**Table of formation energy and band gap for crystals of space group I-4m2**

For 12 crystals of space group I-4m2, we calculated the formation energy and band gap with optB88-vdW, running SIESTA 5.4.2. Here is what came out.

```
crystal,formation energy (eV/atom),band gap (eV)
Al3BiSb2,-0.18,0.624
ZrHfSi2O8,-3.41,4.584
Zn2CdSe2S,-0.76,1.092
Mg3Se2S,-1.49,2.832
SnSb,0.03,0.000
MgZn2Se2S,-1.05,1.970
Cd3Se2S,-0.67,0.643
Zn2HgSe2S,-0.66,0.461
ZrHfSiGeO8,-3.12,4.462
Al3Sb2As,-0.36,0.965
Hf2SiGeO8,-3.14,4.444
GaInAsP,-0.27,0.000
```

Where the formation energy is higher, the band gap is usually smaller. Al3BiSb2 and Zn2HgSe2S go against this. The formation energy of Al3BiSb2 is higher (-0.18 eV/atom versus -0.66 eV/atom), but its band gap, 0.624 eV, is larger than the 0.461 eV of Zn2HgSe2S. Splitting the table, we find a mean band gap of 4.497 eV for the 3 crystals that contain hafnium and 0.954 eV for the others.